Crystals that contain magnesium: band gaps

This brief covers 15 crystals that contain magnesium. The band gaps in the table come from my r2SCAN calculations in Quantum ESPRESSO. Before these calculations, all structures were relaxed with PBEsol. The mean atomic mass is not a calculated result. It follows directly from the formula.

| crystal | structure | mean atomic mass (u) | band gap (eV) |
|---|---|---|---|
| LiMg | WC type | 15.6 | 0.000 |
| MgSiN2 | P3m1 | 20.1 | 1.886 |
| Na2Mg2CS | P4mm | 23.1 | 1.066 |
| MgZnSi2N4 | P3m1 | 25.2 | 1.049 |
| Mg2Si | antifluorite | 25.6 | 0.402 |
| MgCuNF | P3m1 | 30.2 | 0.000 |
| MgZnNF | P3m1 | 30.7 | 0.000 |
| Mg2ReB6 | P6/mmm | 33.3 | 0.000 |
| Mg2HfTiO6 | P4/mmm | 37.1 | 1.505 |
| MgCdNF | P3m1 | 42.4 | 0.000 |
| Mg2Ag2CS | P4mm | 51.4 | 0.675 |
| MgHfN2 | I4_1/amd | 57.7 | 0.887 |
| MgV3Cu3Pd | P4mm | 59.3 | 0.000 |
| MgHgNF | P3m1 | 64.5 | 0.000 |
| MgZnCdHgS4 | P3 | 66.4 | 1.463 |

For the 4 entries that contain fluorine, the mean band gap comes to 0.000 eV. For the others it is 0.812 eV. Sorting by mean atomic mass does not bring the band gap into any recognisable order.